The formation energy, lattice parameter b and lattice parameter c of crystals of space group P1 that contain phosphorus from calculation

Below are the formation energy, lattice parameter b and lattice parameter c of 7 crystals of space group P1 that contain phosphorus, obtained from PET-OMAD-S+D3(BJ) calculations in UPET. Unlike the other columns, the mean atomic mass comes from the formula, not from the calculations.

| crystal | mean atomic mass (u) | formation energy (eV/atom) | b (Å) | c (Å) |
|---|---|---|---|---|
| AlGa7In4As6P6 | 67.1 | -0.23 | 7.660 | 10.563 |
| Al5Ga3In4As6P6 | 59.9 | -0.28 | 7.668 | 10.564 |
| AlGaInP3 | 50.7 | -0.33 | 7.836 | 9.594 |
| Al3InAs2P2 | 50.9 | -0.35 | 7.937 | 7.937 |
| Al5In3As4P4 | 56.4 | -0.31 | 8.012 | 8.006 |
| AlIn3As2P2 | 72.9 | -0.21 | 8.227 | 8.226 |
| Al2In2SbAs2P | 73.3 | -0.18 | 8.329 | 10.126 |

- Ordered by mean atomic mass, the crystals fall roughly into the same order of formation energy.
- One departure from this trend concerns Al3InAs2P2 and AlGaInP3. Although the mean atomic mass of Al3InAs2P2 is higher (50.9 u versus 50.7 u), its formation energy is lower (-0.35 eV/atom versus -0.33 eV/atom).
- At the top of the formation energy scale stands Al2In2SbAs2P with -0.18 eV/atom, at the bottom Al3InAs2P2 with -0.35 eV/atom.